# Computed density and mean nearest-neighbour distance for crystals that contain nickel

Computed with LDA (GPAW 26.7.0): density and mean nearest-neighbour distance for 11 crystals that contain nickel. The mean atomic mass column is taken from the formula, not calculated.

| crystal | structure | mean atomic mass (u) | density (g/cm³) | mean nearest-neighbour distance (Å) |
|---|---|---|---|---|
| NiTe2 | CdI2 type | 104.63 | 8.3 | 2.535 |
| TiNiCu | I4mm | 56.70 | 7.8 | 2.492 |
| ZnNiCu2 | P4/mmm | 62.79 | 9.5 | 2.471 |
| Al3CoNiIr | P3m1 | 65.13 | 9.0 | 2.465 |
| ZrZnNi4 | F-43m | 65.23 | 9.0 | 2.461 |
| Fe2CoNi | P4/mmm | 57.33 | 9.4 | 2.411 |
| NiAs | NiAs type | 66.81 | 8.2 | 2.398 |
| AlCoNi | half-Heusler | 48.20 | 6.2 | 2.323 |
| NiS | P4_2/mmc | 45.38 | 5.1 | 2.148 |
| NiO2 | R-3m | 30.23 | 4.9 | 1.842 |
| Li2NiH4 | I4/mmm | 10.94 | 2.4 | 1.667 |

NiTe2 tops the table in mean nearest-neighbour distance with 2.535 Å, while Li2NiH4 sits at the bottom with 1.667 Å. The mean atomic mass and the mean nearest-neighbour distance tend to move together: higher mean atomic mass, larger mean nearest-neighbour distance. An exception: NiAs has a higher mean atomic mass than TiNiCu (66.81 u, 56.70 u), and still its mean nearest-neighbour distance is smaller (2.398 Å, 2.492 Å).